This table contains 13 sheets that contain lead. For each, the minimum direct gap and ionisation energy were calculated with LDA in GPAW 26.7.0. The crystal structures were relaxed beforehand with rev-vdW-DF2.

```json
[
  {"crystal": "MgPbO2", "form": "4 layers", "minimum direct gap (eV)": 1.960, "ionisation energy (eV)": 4.6},
  {"crystal": "Sn2PbO3", "form": "2 layers", "minimum direct gap (eV)": 2.072, "ionisation energy (eV)": 4.7},
  {"crystal": "PbSe", "form": "3 layers", "minimum direct gap (eV)": 0.860, "ionisation energy (eV)": 4.7},
  {"crystal": "GePbPBr", "form": "single layer", "minimum direct gap (eV)": 0.937, "ionisation energy (eV)": 5.5},
  {"crystal": "PbBi2Te4", "form": "parallel, Te over Te", "minimum direct gap (eV)": 0.884, "ionisation energy (eV)": 5.5},
  {"crystal": "PbHClO", "form": "single layer", "minimum direct gap (eV)": 3.214, "ionisation energy (eV)": 6.0},
  {"crystal": "PbI2", "form": "4 layers", "minimum direct gap (eV)": 2.196, "ionisation energy (eV)": 6.1},
  {"crystal": "PbSeO3", "form": "2 layers", "minimum direct gap (eV)": 3.147, "ionisation energy (eV)": 6.2},
  {"crystal": "BaSn2PbF8", "form": "single layer", "minimum direct gap (eV)": 4.350, "ionisation energy (eV)": 6.3},
  {"crystal": "SnPbBr4", "form": "2 layers", "minimum direct gap (eV)": 2.281, "ionisation energy (eV)": 6.7},
  {"crystal": "PbBr2", "form": "parallel, Br over a deeper Br", "minimum direct gap (eV)": 2.538, "ionisation energy (eV)": 6.8},
  {"crystal": "CdPbBr4", "form": "single layer", "minimum direct gap (eV)": 3.297, "ionisation energy (eV)": 6.8},
  {"crystal": "PbCl2", "form": "parallel, Cl over Cl", "minimum direct gap (eV)": 3.126, "ionisation energy (eV)": 7.2}
]
```

- The minimum direct gap and the ionisation energy tend to rise together: where the minimum direct gap is larger, the ionisation energy is mostly higher as well.
- The tendency does not hold for PbHClO compared with SnPbBr4. Although the minimum direct gap of PbHClO is larger, at 3.214 eV against 2.281 eV, its ionisation energy of 6.0 eV is lower than the 6.7 eV of SnPbBr4.
- The comparison of BaSn2PbF8 with PbCl2 gives a further exception. Although the minimum direct gap of BaSn2PbF8 is larger (4.350 eV against 3.126 eV), its ionisation energy is lower than that of PbCl2 (6.3 eV against 7.2 eV).
- The ionisation energy ranges from 4.6 eV for MgPbO2 to 7.2 eV for PbCl2.
- The 4 crystals that contain oxygen have a mean ionisation energy of 5.4 eV, the others a mean of 6.2 eV.